Results for crystals of space group R3m that contain fluorine: lattice parameter c, band gap and volume per atom

Below are calculated values for 7 crystals of space group R3m that contain fluorine. The table gives the lattice parameter c, band gap and volume per atom, computed with LDA in Quantum ESPRESSO 7.5.

```json
[
  {"crystal": "Cs2Tl2Br3F3", "c (Å)": 17.4889, "band gap (eV)": 1.9, "volume per atom (Å³)": 27.0},
  {"crystal": "Cs2In2Br3F3", "c (Å)": 17.2541, "band gap (eV)": 2.3, "volume per atom (Å³)": 25.9},
  {"crystal": "CsRbIn2Br3F3", "c (Å)": 16.8352, "band gap (eV)": 2.3, "volume per atom (Å³)": 25.4},
  {"crystal": "Rb2In2Br3F3", "c (Å)": 16.6378, "band gap (eV)": 2.3, "volume per atom (Å³)": 24.8},
  {"crystal": "Cs2Al2Br3F3", "c (Å)": 16.5049, "band gap (eV)": 2.4, "volume per atom (Å³)": 24.5},
  {"crystal": "Cs2Ga2Br3F3", "c (Å)": 16.5838, "band gap (eV)": 2.6, "volume per atom (Å³)": 24.0},
  {"crystal": "CaHfO2F2", "c (Å)": 18.0438, "band gap (eV)": 5.5, "volume per atom (Å³)": 11.6}
]
```

In general, a larger band gap goes with a smaller volume per atom. Down the group, the volume per atom changes direction along the way: Cs2Al2Br3F3 24.5 Å³, Cs2Ga2Br3F3 24.0 Å³, Cs2In2Br3F3 25.9 Å³, Cs2Tl2Br3F3 27.0 Å³.